Calculated densities of states near the Fermi level of crystals of space group P6_3/mmc

We report calculated densities of states near the Fermi level for 7 crystals of space group P6_3/mmc. Calculations used PBEsol in CP2K. Structural relaxation was performed with r2SCAN before the property calculations. The mean atomic masses listed are formula-based values, not calculation results.

```
crystal  mean atomic mass (u)  DOS within 0.2 eV of the Fermi level (states/eV per atom)
Hf2InN                  121.5                                                        0.3
TaRu3                   121.0                                                        1.3
TaNi3                    89.3                                                        0.5
Zr2InN                   77.8                                                        0.4
Al3Pt                    69.0                                                        0.5
Ti2InN                   56.1                                                        0.6
MgScGe                   47.3                                                        0.4
```

The density of states near the Fermi level ranges from 0.3 states/eV per atom for Hf2InN to 1.3 states/eV per atom for TaRu3. Mean atomic mass and density of states near the Fermi level show no systematic correlation here. Despite similar mean atomic mass (121.5 u for Hf2InN, 121.0 u for TaRu3), the density of states near the Fermi level differs markedly: 0.3 states/eV per atom against 1.3 states/eV per atom. Along the series Ti2InN 0.6 states/eV per atom, Zr2InN 0.4 states/eV per atom, Hf2InN 0.3 states/eV per atom, the density of states near the Fermi level decreases at each step down the group.